Properties of crystals that contain rubidium: band gap, density and volume per atom

The table below lists the band gap, density and volume per atom of 9 crystals that contain rubidium, calculated with PBE in GPAW.

| crystal | structure | band gap (eV) | density (g/cm³) | volume per atom (Å³) |
|---|---|---|---|---|
| RbB2C6 | Amm2 | 0.00 | 2.2 | 14.713 |
| Rb2Ge2H5Br | P4/mmm | 0.00 | 3.5 | 19.041 |
| RbC8 | Fddd | 0.00 | 2.5 | 13.464 |
| RbTl2Bi | Heusler | 0.00 | 8.2 | 35.632 |
| RbAu | CsCl type | 0.37 | 6.3 | 37.013 |
| RbK3Te4Se | Imm2 | 0.93 | 3.4 | 43.409 |
| Rb2PtS2 | Immm | 1.17 | 5.2 | 27.251 |
| Rb2S | antifluorite | 1.97 | 2.8 | 39.971 |
| RbKIBr | P4/mmm | 3.99 | 3.1 | 45.063 |

A larger volume per atom tends to go with a larger band gap, although the relation is not strict. Against this tendency, the band gap of RbAu is smaller than that of Rb2PtS2, 0.37 eV as opposed to 1.17 eV, even though RbAu has the larger volume per atom of the two (37.013 Å³ as opposed to 27.251 Å³). Measured volumes are usually a little smaller than those from PBE, so its densities are slightly too low.